Computed elastic constant C44, formation energy and estimated Vickers hardness across crystals that contain gallium

Below are 11 crystals that contain gallium with their elastic constant C44, formation energy and estimated Vickers hardness. All values were calculated with PBEsol using the unnamed code.

| crystal | structure | C44 (GPa) | formation energy (eV/atom) | estimated Vickers hardness (GPa) |
|---|---|---|---|---|
| AlGaInN3 | P6_3mc | 67.9 | -0.59 | 12.5 |
| AlGa3InP5 | R3m | 40.0 | -0.38 | 6.9 |
| Ga2AsP | I-42d | 61.2 | -0.36 | 7.3 |
| AlGa5As5P | P3m1 | 34.9 | -0.33 | 6.5 |
| Ga3In2P5 | R3m | 36.3 | -0.30 | 6.3 |
| Ga4SbAsP2 | I-42m | 54.4 | -0.27 | 6.6 |
| AlGa2In2As5 | R3m | 29.7 | -0.26 | 5.0 |
| Ga3SbAsP | P3m1 | 34.9 | -0.23 | 5.9 |
| Ga7InSb8 | F-43m | 33.1 | -0.09 | 4.1 |
| AlGa2In2Sb5 | I-4m2 | 32.4 | -0.09 | 3.8 |
| GaIn6Sb7 | R3m | 19.1 | -0.07 | 3.2 |

On the whole, the estimated Vickers hardness falls as the formation energy rises. Compare Ga2AsP with AlGa3InP5: the formation energy is -0.36 eV/atom against -0.38 eV/atom, so higher for Ga2AsP, while the estimated Vickers hardness of Ga2AsP is higher, 7.3 GPa against 6.9 GPa. Values of estimated Vickers hardness range from 3.2 GPa for GaIn6Sb7 to 12.5 GPa for AlGaInN3.